**Maximum atomic spin moment, Fermi velocity and density of states near the Fermi level across a set of crystals that contain manganese**

For 9 crystals that contain manganese, the table gives the maximum atomic spin moment, Fermi velocity and density of states near the Fermi level obtained from PBEsol calculations in SIESTA. Relaxation of the crystal structures had been done beforehand with PBE. The column of mean atomic mass needs no calculation, since it follows from the formula.

```
crystal      structure  max. spin moment of an atom (μB)  mean atomic mass (u)  mean Fermi velocity (×10⁵ m/s)  DOS within 0.2 eV of the Fermi level (states/eV per atom)
MnCoS2            R-3m                             4.006                    44                           3.784                                                       0.63
RbMnTe2          I-4m2                             3.986                    99                           3.769                                                       0.41
MnNiSb    half-Heusler                             3.860                    78                           7.859                                                       0.25
MnFeCoPt          Pmmm                             3.548                    91                           3.471                                                       0.78
MnNi2Pt           C2/m                             3.356                    92                           2.520                                                       1.14
MnGaFePt         F-43m                             3.106                    94                           2.124                                                       1.05
MnFeNi            I4mm                             2.333                    56                           2.307                                                       1.37
Mn2CoNi           P2/m                             2.149                    57                           2.048                                                       1.53
MnMo              Cmmm                             1.644                    75                           4.217                                                       0.98
```

Crystals with a larger maximum atomic spin moment mostly have a lower density of states near the Fermi level. Compare MnCoS2 and MnNiSb. Although the maximum atomic spin moment of MnCoS2 is larger (4.006 μB against 3.860 μB), its density of states near the Fermi level (0.63 states/eV per atom) is higher than the 0.25 states/eV per atom of MnNiSb.